**Point defects in crystals that contain strontium and their defect formation energy and maximum shift of a host atom**

We ran PET-OMAD-S calculations in UPET 0.3.1 on 11 point defects in crystals that contain strontium, and what you see in the table are the resulting defect formation energy and maximum shift of a host atom.

| crystal | crystal structure | defect | defect formation energy (eV) | max. shift of a host atom (Å) |
|---|---|---|---|---|
| SrCaIr3O8 | R3m | Ca-on-Ir antisite, cell of 26 atoms | -4.50 | 0.281 |
| Sr2TiTaO6 | P4/mmm | Ta interstitial, cell of 31 atoms | 7.72 | 0.485 |
| Sr3Ir2O7 | Ccce | Ir vacancy, cell of 47 atoms | 1.19 | 0.710 |
| SrHfRu2Si2 | P4mm | Si-on-Ru antisite, cell of 24 atoms | 1.33 | 0.145 |
| SrGe2 | CdI2 type | Sr vacancy, cell of 26 atoms | 0.73 | 0.082 |
| SrZrAs2 | R-3m | Sr vacancy, cell of 27 atoms | 4.02 | 0.069 |
| SrCa3Mg8 | P3m1 | Ca vacancy (next to 4 Ca and 12 Mg), cell of 35 atoms | 1.58 | 0.118 |
| Sr3Zn4Sb4 | Immm | Sr vacancy (17-fold site), cell of 32 atoms | 2.02 | 0.254 |
| SrCd2Sb2 | P-3m1 | Sr-on-Cd antisite, cell of 30 atoms | -0.87 | 0.180 |
| SrCu2Sb2 | P4/nmm | Cu vacancy (4-fold site), cell of 29 atoms | 0.25 | 0.049 |
| SrCd | CsCl type | Sr vacancy, cell of 31 atoms | 2.00 | 0.092 |

For maximum shift of a host atom, the two ends are the Ir vacancy in Sr3Ir2O7 at 0.710 Å and the Cu vacancy in SrCu2Sb2 at 0.049 Å. Maximum shift of a host atom and defect formation energy don't seem to be connected in any clear way for these crystals. Take the 3 crystals that contain oxygen. Their mean maximum shift of a host atom is 0.492 Å. For the remaining crystals it's 0.124 Å. So the defects are taken as neutral, and each energy refers to atoms being exchanged with the pure elements.